**Computed values of longitudinal speed of sound, transverse speed of sound and formation energy for crystals of three elements**

For 8 crystals of three elements, the longitudinal speed of sound, transverse speed of sound and formation energy were computed at the PBEsol level with the unnamed code. The results are collected in the table.

```
crystal   structure  longitudinal speed of sound (km/s)  transverse speed of sound (km/s)  formation energy (eV/atom)
ZrTiC2        P-3m1                                8.90                             5.336                     -0.8682
HfTi2C3       P-3m1                                7.91                             4.787                     -0.9118
Ca3ZnO4      P4/mmm                                7.39                             4.331                     -2.5750
Nb2MnGe        Ama2                                6.18                             3.307                     -0.2792
Ti2NbRu3     P4/mmm                                6.35                             3.286                     -0.5735
Al2CoW       P4/mmm                                5.73                             2.958                     -0.2526
PdPtSi2      Pmn2_1                                5.31                             2.733                     -0.6904
Ta8NiPt3       P422                                4.75                             2.473                     -0.3853
```

The longitudinal speed of sound ranges from 4.75 km/s for Ta8NiPt3 to 8.90 km/s for ZrTiC2. The transverse speed of sound is mostly higher where the longitudinal speed of sound is higher. An exception is formed by Ti2NbRu3 and Nb2MnGe: the longitudinal speed of sound of Ti2NbRu3 (6.35 km/s) is higher than that of Nb2MnGe (6.18 km/s), yet its transverse speed of sound (3.286 km/s) is lower than that of Nb2MnGe (3.307 km/s). Averaged over the 3 crystals that contain titanium, the longitudinal speed of sound is 7.72 km/s. For the other crystals the average is 5.87 km/s.